## Calculated density, mean nearest-neighbour distance, minimum optical phonon frequency and elastic constant C13 of crystals of space group I4mm that contain germanium

These are my MACE-MPA-0 results from MACE for 8 crystals of space group I4mm that contain germanium, listing the density, mean nearest-neighbour distance, minimum optical phonon frequency and elastic constant C13 of each.

```
crystal,density (g/cm³),mean nearest-neighbour distance (Å),min. optical phonon at Γ (cm⁻¹),C13 (GPa)
BaPdSiGe2,6.392,2.7231,93,44
Pd4SiGe3,8.996,2.5394,32,81
GdCo2SiGe,8.019,2.4474,109,96
Ni4SiGe3,7.793,2.3877,64,98
WSiGe,10.927,2.6236,151,107
Pt4SiGe3,13.517,2.4854,44,110
VW4Si9Ge,9.059,2.5824,63,138
Ir4SiGe3,13.887,2.5241,18,158
```

The elastic constant C13 ranges from 44 GPa for BaPdSiGe2 up to 158 GPa for Ir4SiGe3. The density and the elastic constant C13 follow each other fairly well: a higher density mostly means a higher elastic constant C13, with some exceptions. I'd point to Pd4SiGe3 and Ni4SiGe3 as one exception. The density is 8.996 g/cm³ for Pd4SiGe3 and 7.793 g/cm³ for Ni4SiGe3, while the elastic constant C13 is 81 GPa for Pd4SiGe3 and 98 GPa for Ni4SiGe3, so the elastic constant C13 of Pd4SiGe3 is lower despite its higher density. Pd4SiGe3 and VW4Si9Ge have nearly the same density (8.996 g/cm³ and 9.059 g/cm³), but their elastic constant C13 differs clearly: 81 GPa against 138 GPa. Along Ni4SiGe3 98 GPa, Pd4SiGe3 81 GPa, Pt4SiGe3 110 GPa there is no steady trend in the elastic constant C13, even though only one element moves down the group.